This table gives calculated volume per atom and density for 15 crystals that contain silicon. The method is PBE, and the calculations were done in VASP. The mean atomic mass is not a calculated result. It follows from the chemical formula.

| crystal | structure | volume per atom (Å³) | mean atomic mass (u) | density (g/cm³) |
|---|---|---|---|---|
| LiSi2 | Pnnm | 18.10 | 21.0 | 1.93 |
| Si4C | I4_1/a | 15.86 | 24.9 | 2.60 |
| SiB5 | P-3m1 | 8.65 | 13.7 | 2.63 |
| Si3C | Pmn2_1 | 14.52 | 24.1 | 2.75 |
| Si5C | P-62m | 12.90 | 25.4 | 3.27 |
| CoSi2 | P-3m1 | 16.06 | 38.4 | 3.97 |
| SiC | I4/mmm | 8.34 | 20.0 | 3.99 |
| SiSe4 | Im-3m | 23.06 | 68.8 | 4.95 |
| RuSi3 | P6_3/mmc | 13.71 | 46.3 | 5.61 |
| Ru2SiGe3 | P4/mmm | 19.72 | 74.7 | 6.29 |
| WSi4 | I4/mmm | 14.08 | 59.2 | 6.99 |
| Mn3Si | Fm-3m | 10.81 | 48.2 | 7.41 |
| PtSiGe3 | P3_121 | 18.77 | 88.2 | 7.80 |
| TiTa2Si3 | P6/mmm | 16.63 | 82.3 | 8.22 |
| W4Si | Pm-3m | 21.92 | 152.7 | 11.57 |

The volume per atom is largest for SiSe4, at 23.06 Å³, and smallest for SiC, at 8.34 Å³. Where the volume per atom is larger, the mean atomic mass is mostly higher too. Not every crystal fits. LiSi2 has the larger volume per atom (18.10 Å³, against 10.81 Å³ for Mn3Si) but the lower mean atomic mass (21.0 u, against 48.2 u).